Calculated values of the change in volume per atom and substitution energy are reported here for 13 zinc-doped crystals. All calculations used PET-OMat-S as implemented in UPET.

```
crystal      crystal structure                      defect  change in volume (%)  substitution energy (eV)
AlAuO2                P6_3/mmc  Zn-doped, cell of 32 atoms                  1.24                     4.250
SiC                   wurtzite  Zn-doped, cell of 36 atoms                  1.23                     4.021
ScGaCu2O4                P-3m1  Zn-doped, cell of 32 atoms                  0.88                     1.241
W2MoSi4Ge2                  Cm  Zn-doped, cell of 27 atoms                  0.47                     0.999
MgAu                 CsCl type  Zn-doped, cell of 32 atoms                 −0.08                     0.961
TiTaAlC                  P-3m1  Zn-doped, cell of 32 atoms                  0.08                     0.597
AlGa2As3                  Imm2  Zn-doped, cell of 30 atoms                 −0.26                     0.435
PbTe                 rock salt  Zn-doped, cell of 32 atoms                  0.38                     0.421
Mg2AlAgTe4               I-42m  Zn-doped, cell of 40 atoms                 −0.06                     0.368
YCuO2                     R-3m  Zn-doped, cell of 28 atoms                  0.36                     0.103
LuAl3                 P6_3/mmc  Zn-doped, cell of 24 atoms                 −0.23                     0.079
Ga2Ag2TeSe3               Fmm2  Zn-doped, cell of 32 atoms                 −0.54                     0.045
MgMn                 CsCl type  Zn-doped, cell of 32 atoms                  0.37                    −0.747
```

Crystals with a higher substitution energy tend to have a larger change in volume per atom as well. Zn-doped AlGa2As3 and Zn-doped MgMn run against this tendency. The substitution energy of Zn-doped AlGa2As3 is higher (0.435 eV against −0.747 eV), yet its change in volume per atom is smaller (−0.26 % against 0.37 %). Zn-doped MgAu and Zn-doped PbTe also do not follow the trend. The substitution energy is higher for Zn-doped MgAu (0.961 eV) than for Zn-doped PbTe (0.421 eV), while the change in volume per atom of Zn-doped MgAu (−0.08 %) is smaller than that of Zn-doped PbTe (0.38 %). For the 3 crystals that contain oxygen, the change in volume per atom averages 0.83 %. The remaining crystals average 0.14 %. The largest change in volume per atom in the table belongs to Zn-doped AlAuO2 (1.24 %). The smallest belongs to Zn-doped Ga2Ag2TeSe3 (−0.54 %). Defect energies are stated for neutral defects, with atoms exchanged with the pure elements.